The table below lists the mean nearest-neighbour distance, formation energy and minimum direct gap of 10 crystals of space group R3m, all calculated with rVV10 in VASP.

```
crystal,mean nearest-neighbour distance (Å),formation energy (eV/atom),minimum direct gap (eV)
GeBi2Te2Se2,2.9865,-0.26,0.232
GeTe,2.8801,-0.13,0.872
GeSb2Se4,2.8313,-0.25,0.317
InSbSe3,2.8256,-0.37,0.575
MoTe2,2.7699,-0.17,0.992
ScSbSe3,2.7621,-0.94,0.819
ZnPbTeSe,2.7439,-0.29,1.100
HfGeN2,2.0399,-0.55,1.454
ScAl2In2N5,2.0005,-0.83,0.937
Al2GaIn2N5,1.9744,-0.59,0.598
```

The formation energy ranges from −0.94 eV/atom for ScSbSe3 to −0.13 eV/atom for GeTe. In most cases, the crystal with the higher formation energy also has the larger mean nearest-neighbour distance. Compare MoTe2 with GeBi2Te2Se2. Although MoTe2 has the higher formation energy of the two (−0.17 eV/atom against −0.26 eV/atom), its mean nearest-neighbour distance of 2.7699 Å is smaller than the 2.9865 Å of GeBi2Te2Se2.

Whether all of these crystals can be made is not something these calculations can show, and some of them exist only on paper.